**Crystals of space group P-6m2: formation energy and volume per atom**

The formation energy and volume per atom given here for 9 crystals of space group P-6m2 are results of PBEsol calculations carried out with VASP. The mean atomic mass column follows directly from the formula, not from the calculations.

| crystal | mean atomic mass (u) | formation energy (eV/atom) | volume per atom (Å³) |
|---|---|---|---|
| TaVCo6 | 73.2 | −0.222 | 10.999 |
| MgIn2GeO6 | 42.3 | −1.786 | 11.850 |
| Sc2TiAgN4 | 37.7 | −1.135 | 12.753 |
| ScVAlC | 33.7 | −0.498 | 13.901 |
| La2GaNi8Cu | 73.4 | −0.338 | 14.168 |
| La2ZnGaNi8 | 73.5 | −0.374 | 14.353 |
| Zn3AsP | 60.4 | −0.078 | 19.495 |
| Si5Ge | 35.5 | 0.017 | 20.428 |
| CsBaNa4 | 60.4 | 0.017 | 47.475 |

Crystals with a higher formation energy tend to have a larger volume per atom as well. An exception is TaVCo6: its formation energy is higher than that of ScVAlC (−0.222 eV/atom against −0.498 eV/atom), yet its volume per atom is smaller (10.999 Å³ against 13.901 Å³).